# Status of the density and volume per atom calculations for crystals that contain gallium

The table below lists the density and volume per atom I have calculated so far for 18 crystals that contain gallium, using SevenNet-l3i5+D3(BJ) in SevenNet 0.13.0. The mean atomic mass column is taken from the formulas and not from any of the runs.

| crystal | structure | density (g/cm³) | volume per atom (Å³) | mean atomic mass (u) |
|---|---|---|---|---|
| Ga3AlN4 | P-43m | 5.40 | 11.225 | 37 |
| GaS | R-3m | 3.93 | 21.489 | 51 |
| ScAl2GaN4 | P-42m | 4.02 | 11.614 | 28 |
| YAl2Ga2InN6 | C2 | 5.20 | 12.807 | 40 |
| GaAl3N4 | P3m1 | 4.02 | 10.673 | 26 |
| GaIn3N4 | Cm | 6.67 | 14.635 | 59 |
| Sr6GaN5 | P6_3/mcm | 4.47 | 20.607 | 55 |
| GaN | wurtzite | 6.05 | 11.495 | 42 |
| AlGaAg2S4 | I-42m | 4.34 | 21.083 | 55 |
| GaIn3S4 | Cm | 4.43 | 25.405 | 68 |
| GaAl3N4 | P-43m | 4.02 | 10.671 | 26 |
| GaSbTeSe2 | R3m | 6.38 | 24.846 | 95 |
| Sc3GaO6 | R3 | 4.44 | 11.245 | 30 |
| Ga2SeS | P6_3mc | 4.50 | 23.087 | 63 |
| AlGaO3 | Cmc2_1 | 4.78 | 10.060 | 29 |
| GaInAg2Te4 | I-4 | 5.95 | 31.791 | 114 |
| GaIn5Se5S | P3m1 | 5.24 | 28.277 | 89 |
| GaIn3O6 | R3 | 6.95 | 12.183 | 51 |

Broadly, a crystal with a larger volume per atom also has a higher mean atomic mass in these results. I note an exception in GaS compared with GaIn3N4: its volume per atom is larger (21.489 Å³ versus 14.635 Å³), while its mean atomic mass is lower (51 u versus 59 u).